We start from a table of 9 crystals of two elements. For each one it gives the mean nearest-neighbour distance and maximum zone-centre phonon frequency without LO shift, as calculated with PET-OMAD-S in UPET.

```
crystal  structure  mean nearest-neighbour distance (Å)  max. phonon at Γ, no LO shift (cm⁻¹)
WN        wurtzite                                1.982                                 784.2
MoB4          Immm                                1.874                                 837.0
Ru3O         P-31c                                2.227                                 375.5
VB2         P6/mmm                                1.907                                 931.7
InAu2       I4/mmm                                2.810                                 152.5
ZrB      rock salt                                2.433                                 451.3
Ti3Hg        Pm-3n                                2.634                                 294.2
MgB2        P6/mmm                                2.009                                 742.6
ScSb     rock salt                                2.901                                 213.6
```

Looking down the mean nearest-neighbour distance column, the largest value belongs to ScSb (2.901 Å) and the smallest to MoB4 (1.874 Å). Here the mean nearest-neighbour distance and the maximum zone-centre phonon frequency without LO shift tend to move in opposite directions. Not every pair follows this. Although VB2 has a larger mean nearest-neighbour distance than MoB4 (1.907 Å against 1.874 Å), its maximum zone-centre phonon frequency without LO shift is higher (931.7 cm⁻¹ against 837.0 cm⁻¹).